Tabulated distance to the site's neighbours, change in volume per atom and substitution energy for point defects in crystals that contain sulfur

Here we turn to 14 point defects in crystals that contain sulfur. Their distance to the site's neighbours, change in volume per atom and substitution energy, as listed in the table, come from calculations with PET-OMat-S+D3(BJ) performed in UPET 0.3.1.

| crystal | crystal structure | defect | mean distance to neighbours (Å) | change in volume (%) | substitution energy (eV) |
|---|---|---|---|---|---|
| Ga4TeSe2S | P3m1 | N-doped, cell of 32 atoms | 1.9588 | -2.98 | 2.245 |
| CdHgSeS | R3m | Au-doped, cell of 28 atoms | 2.5377 | -0.83 | 1.930 |
| MgZn2S3 | R3m | Cu-doped, cell of 24 atoms | 2.3081 | -0.72 | 1.729 |
| Ga3InS4 | P3m1 | P-doped, cell of 32 atoms | 2.3269 | -0.17 | 1.692 |
| MoS2 | P6_3/mmc | As-doped, cell of 24 atoms | 2.5611 | -0.20 | 1.651 |
| CrWSe2S2 | P3m1 | As-doped, −2% biaxial strain in the (0001) plane, cell of 24 atoms | 2.4429 | 0.02 | 1.489 |
| In4Te2SeS | P3m1 | Sb-doped, cell of 32 atoms | 2.8101 | 2.09 | 1.447 |
| As2S3 | C2/m | Se-doped, cell of 30 atoms | 2.5445 | 0.04 | 1.325 |
| MgCu2SiS4 | Pmn2_1 | B-doped, cell of 32 atoms | 1.9352 | -2.34 | 0.898 |
| GaInS2 | R3m | Sn-doped, cell of 28 atoms | 2.6083 | 1.80 | 0.838 |
| PtSnSe2S2 | P3m1 | P-doped, cell of 24 atoms | 2.4098 | -1.66 | 0.653 |
| HfS2 | CdI2 type | Er-doped, cell of 27 atoms | 2.6577 | 2.16 | 0.285 |
| Sb2S3 | C2/m | Br-doped, cell of 30 atoms | 2.9332 | 2.96 | -0.118 |
| TiSnS4 | P-3m1 | Br-doped, −1.2% biaxial strain in the (0001) plane, cell of 24 atoms | 2.6792 | 1.87 | -0.383 |

The change in volume per atom ranges from -2.98 % for N-doped Ga4TeSe2S to 2.96 % for Br-doped Sb2S3. Crystals with a larger change in volume per atom tend to have a larger distance to the site's neighbours as well. A comparison of P-doped Ga3InS4 with Au-doped CdHgSeS runs the other way. With -0.17 % against -0.83 %, the change in volume per atom of P-doped Ga3InS4 is larger, while its distance to the site's neighbours, 2.3269 Å against 2.5377 Å, is smaller. Another departure concerns Cu-doped MgZn2S3, whose change in volume per atom of -0.72 % is larger than the -1.66 % of P-doped PtSnSe2S2. Even so, the distance to the site's neighbours of Cu-doped MgZn2S3 (2.3081 Å) is smaller than that of P-doped PtSnSe2S2 (2.4098 Å).